### Table of work function and density of states near the Fermi level for single layers

This table covers 13 single layers. It gives their work function and density of states near the Fermi level, calculated with r2SCAN. The program was GPAW.

| crystal | work function (eV) | DOS within 0.2 eV of the Fermi level (states/eV per atom) |
|---|---|---|
| MgGe12 | 4.46 | 0.40 |
| TiReSe4 | 5.44 | 0.31 |
| TaTe2 | 5.03 | 0.88 |
| TiClO | 5.18 | 0.54 |
| In2GeTe4 | 5.33 | 0.19 |
| CoTe2 | 5.21 | 0.51 |
| TiBrO | 4.85 | 0.57 |
| Nb2PdSe6 | 5.33 | 0.15 |
| HfWTe4 | 4.65 | 0.59 |
| NbSnTe4 | 5.22 | 0.55 |
| MgC12 | 3.37 | 0.13 |
| PtTe | 4.74 | 0.54 |
| PdBr2 | 5.62 | 2.24 |

In this table the work function and the density of states near the Fermi level show no clear relation. The work function is largest for PdBr2, 5.62 eV, and smallest for MgC12, 3.37 eV.